## Calculated density, bulk modulus, band gap and volume per atom for crystals of space group P31m

Unnamed-code calculations at the PBEsol level gave the density, bulk modulus, band gap and volume per atom of the 18 crystals of space group P31m listed here.

\begin{tabular}{lrrrr}
\hline
crystal & density (g/cm³) & bulk modulus (GPa) & band gap (eV) & volume per atom (Å³) \\
\hline
B6AsN5 & 4.1 & 305 & 3.5 & 7.00 \\
NbV5C3 & 6.3 & 231 & 0.0 & 11.16 \\
Hf5NbC3 & 12.1 & 150 & 0.0 & 15.58 \\
GaIn5N6 & 6.8 & 143 & 0.0 & 14.71 \\
B6Sb5P & 5.9 & 115 & 0.7 & 16.55 \\
AlGa2Ag3S6 & 5.2 & 84 & 0.9 & 18.20 \\
AlGa2In3P6 & 4.2 & 74 & 1.0 & 22.73 \\
Al6Sb3As2P & 3.9 & 62 & 0.3 & 25.42 \\
AlGa2In3As6 & 5.2 & 61 & 0.0 & 25.40 \\
MgCd5SeS5 & 4.6 & 59 & 1.3 & 24.88 \\
Zn6Te3SeS2 & 5.3 & 59 & 0.3 & 23.96 \\
Zn6Te3Se2S & 5.4 & 57 & 0.4 & 24.53 \\
In6SbAs3P2 & 5.4 & 56 & 0.0 & 28.15 \\
MgZn5Te3S3 & 4.8 & 56 & 0.2 & 24.09 \\
In6Sb2As3P & 5.5 & 52 & 0.0 & 29.69 \\
AlGa3In2Sb6 & 5.4 & 48 & 0.0 & 30.58 \\
Mg2ZnCd3Te6 & 5.1 & 40 & 1.2 & 32.82 \\
Rb3As5O9 & 3.7 & 14 & 3.0 & 20.68 \\
\hline
\end{tabular}

The bulk modulus ranges from 14 GPa for Rb3As5O9 to 305 GPa for B6AsN5. Where the bulk modulus is higher, the volume per atom is mostly smaller. One exception: Al6Sb3As2P has a higher bulk modulus than Rb3As5O9 (62 GPa against 14 GPa), while its volume per atom is larger (25.42 Å³ against 20.68 Å³).